### Calculated Young's modulus, lattice parameter b and lattice parameter a of crystals of space group Immm that contain copper

For 6 crystals of space group Immm that contain copper we calculated the Young's modulus, lattice parameter b and lattice parameter a with PBEsol, using VASP, and collected the results in the table below.

| crystal | Young's modulus (GPa) | b (Å) | a (Å) |
|---|---|---|---|
| NiCu2 | 190 | 3.532 | 2.4882 |
| Cu2Pt | 167 | 3.602 | 2.6922 |
| Cu2Ru | 177 | 3.730 | 2.4753 |
| Ca2CuO3 | 173 | 3.781 | 3.2364 |
| Sr2CuO3 | 152 | 3.914 | 3.4945 |
| Ba2CuO3 | 108 | 4.102 | 3.8023 |

NiCu2 has the highest Young's modulus in the table, at 190 GPa. The lowest Young's modulus belongs to Ba2CuO3, at 108 GPa. As a rule, the Young's modulus is lower where the lattice parameter a is larger. This is a tendency, not a strict law. Compare NiCu2 with Cu2Ru. Although NiCu2 has the larger lattice parameter a (2.4882 Å, against 2.4753 Å), its Young's modulus of 190 GPa is higher than the 177 GPa of Cu2Ru. The Young's modulus decreases steadily as one element moves down its group of the periodic table: Ca2CuO3 173 GPa, Sr2CuO3 152 GPa, Ba2CuO3 108 GPa.